All entries in the table come from PBEsol calculations in Quantum ESPRESSO and give the substitution energy, maximum gap near the Fermi level and change in volume per atom of 12 point defects in crystals that contain lithium.

| crystal | crystal structure | defect | substitution energy (eV) | max. gap near the Fermi level (eV) | change in volume (%) |
|---|---|---|---|---|---|
| LiHF2 | R-3m | O-doped, cell of 32 atoms | 4.1 | 6.59 | 0.5 |
| LiCl | rock salt | Mg-doped, cell of 32 atoms | 3.2 | 5.34 | 4.5 |
| LiBr | rock salt | Cl-doped, cell of 32 atoms | −0.3 | 4.98 | −1.0 |
| Li2O | antifluorite | Na-doped, cell of 24 atoms | 1.9 | 4.82 | 5.8 |
| Li2AlGaO4 | C2/m | Zn-doped, cell of 32 atoms | 3.0 | 4.39 | 0.1 |
| LiNbO3 | R3c | Ga-doped, cell of 40 atoms | 7.9 | 2.99 | −0.4 |
| LiIO3 | P6_3 | W-doped, cell of 30 atoms | −3.9 | 2.96 | −4.3 |
| Li2TaNbO6 | R3 | Hg-doped, cell of 40 atoms | 5.7 | 2.87 | 3.6 |
| Li2HfMoO6 | R3 | W-doped, cell of 40 atoms | −1.0 | 2.56 | 0.1 |
| LiTaO3 | R3c | Re-doped, cell of 40 atoms | 5.1 | 1.77 | −0.5 |
| LiNbO2 | P6_3/mmc | Mg-doped, cell of 32 atoms | 1.7 | 1.66 | 0.7 |
| Li3N | P6/mmm | Pb-doped, cell of 32 atoms | 2.1 | 0.65 | 2.3 |

Na-doped Li2O has the largest change in volume per atom (5.8 %) and W-doped LiIO3 the smallest change in volume per atom (−4.3 %). The table shows no clear relation between change in volume per atom and substitution energy. Defect energies are for neutral defects, with atoms exchanged with the pure elements.